## How crystals of space group P-3m1 compare in lattice parameter a and lattice thermal conductivity at 300 K

Here are 10 crystals of space group P-3m1, each with its lattice parameter a and lattice thermal conductivity at 300 K. The numbers come from calculations with PBEsol, run in the unnamed plane-wave code.

\begin{tabular}{lrr}
\hline
crystal & a (Å) & lattice thermal conductivity at 300 K (W/(m K)) \\
\hline
Ba3SeS2 & 4.5263 & 4.07 \\
Pb3SeS2 & 4.2207 & 1.51 \\
Ge3Sn & 4.1619 & 18.00 \\
Ba3Zr2TiO9 & 5.8068 & 4.94 \\
SiGe3 & 3.9577 & 37.18 \\
Ba3TiSn2O9 & 5.7559 & 5.53 \\
MgPb2SeS2 & 4.0377 & 1.10 \\
La2O3 & 3.9059 & 3.86 \\
Sr3SeS2 & 4.2729 & 6.81 \\
Ba3HfSn2O9 & 5.8436 & 4.91 \\
\hline
\end{tabular}

Sorting the crystals by lattice thermal conductivity at 300 K does not sort them by lattice parameter a in any recognisable way.